# Calculated density and elastic constant C12 for a set of crystals of space group P4mm

The table below lists the density and elastic constant C12 of 15 crystals of space group P4mm, calculated with PET-OMAD-S in UPET 0.3.1.

```
crystal     density (g/cm³)  C12 (GPa)
SrCd2AsP                5.1       14.9
Hf3TiCN3               11.9      189.2
CaSc2Sn2                3.6        6.3
Ba2ScVN4                5.6      131.8
Hf2Si2PI                8.1       65.9
Cu2PbAsP                7.2       40.1
WSeO6                   5.7      134.8
Cu3Se2                  7.2       51.0
CsLuScAsC               4.9       42.7
Al3CoNiRu               6.9      154.9
BaHg2AsP                7.3       20.9
SrMg2AsP                3.0       10.4
Ti3Ta2Al11              5.3       93.2
Hf2Nb2CN3              11.1      223.9
BaMg2AsP                3.4       11.4
```

Crystals with a higher density tend to have a higher elastic constant C12 as well, though not without exceptions. BaHg2AsP goes against the trend when set beside Ba2ScVN4. Its density is higher, 7.3 g/cm³ against 5.6 g/cm³, while its elastic constant C12 is lower, 20.9 GPa against 131.8 GPa. Averaged over the 3 crystals that contain hafnium, the density is 10.4 g/cm³. For the remaining crystals the mean is 5.4 g/cm³.